Young's modulus and Debye temperature of crystals that contain gallium

For 15 crystals that contain gallium, I computed the Young's modulus and Debye temperature with SevenNet 0.13.0 at the SevenNet-0 level, and the results are collected in the following table.

```json
[
  {"crystal": "GaInSb2", "structure": "F-43m", "Young's modulus (GPa)": 34.4, "elastic Debye temperature (K)": 161.0},
  {"crystal": "HfZn3Al2Ga", "structure": "C2/m", "Young's modulus (GPa)": 79.2, "elastic Debye temperature (K)": 272.1},
  {"crystal": "GaIn4AsP4", "structure": "R3m", "Young's modulus (GPa)": 62.4, "elastic Debye temperature (K)": 254.6},
  {"crystal": "YGa3O6", "structure": "R3", "Young's modulus (GPa)": 160.9, "elastic Debye temperature (K)": 479.0},
  {"crystal": "AlGa2Sb3", "structure": "P3m1", "Young's modulus (GPa)": 44.2, "elastic Debye temperature (K)": 197.8},
  {"crystal": "Ga2Au", "structure": "antifluorite", "Young's modulus (GPa)": 26.9, "elastic Debye temperature (K)": 125.2},
  {"crystal": "Cs4GaB3Se12", "structure": "P1", "Young's modulus (GPa)": 9.0, "elastic Debye temperature (K)": 95.6},
  {"crystal": "AlGaSbP", "structure": "Pm", "Young's modulus (GPa)": 58.3, "elastic Debye temperature (K)": 261.9},
  {"crystal": "TiGa3N4", "structure": "Pm-3m", "Young's modulus (GPa)": 282.4, "elastic Debye temperature (K)": 631.8},
  {"crystal": "Sc8AlGaN10", "structure": "P-1", "Young's modulus (GPa)": 278.3, "elastic Debye temperature (K)": 734.2},
  {"crystal": "Al2Ga2SiO8", "structure": "C2/m", "Young's modulus (GPa)": 230.4, "elastic Debye temperature (K)": 694.6},
  {"crystal": "GaHO2", "structure": "Pnma", "Young's modulus (GPa)": 181.7, "elastic Debye temperature (K)": 611.1},
  {"crystal": "Ti4Ga2Fe5Co", "structure": "Amm2", "Young's modulus (GPa)": 128.6, "elastic Debye temperature (K)": 368.3},
  {"crystal": "Li2Ga2TeO3", "structure": "C2", "Young's modulus (GPa)": 42.8, "elastic Debye temperature (K)": 261.6},
  {"crystal": "YAl4Ga4InN10", "structure": "Pm", "Young's modulus (GPa)": 208.7, "elastic Debye temperature (K)": 558.0}
]
```

A higher Young's modulus usually goes together with a higher Debye temperature in this table. Compared with AlGaSbP, GaIn4AsP4 has a higher Young's modulus, 62.4 GPa against 58.3 GPa. Its Debye temperature, however, is lower: 254.6 K for GaIn4AsP4 and 261.9 K for AlGaSbP. The Young's modulus is highest for TiGa3N4 and lowest for Cs4GaB3Se12, with values of 282.4 GPa and 9.0 GPa. Taking the 3 crystals that contain nitrogen as a group, I obtain a mean Young's modulus of 256.5 GPa, against 88.2 GPa for all other entries.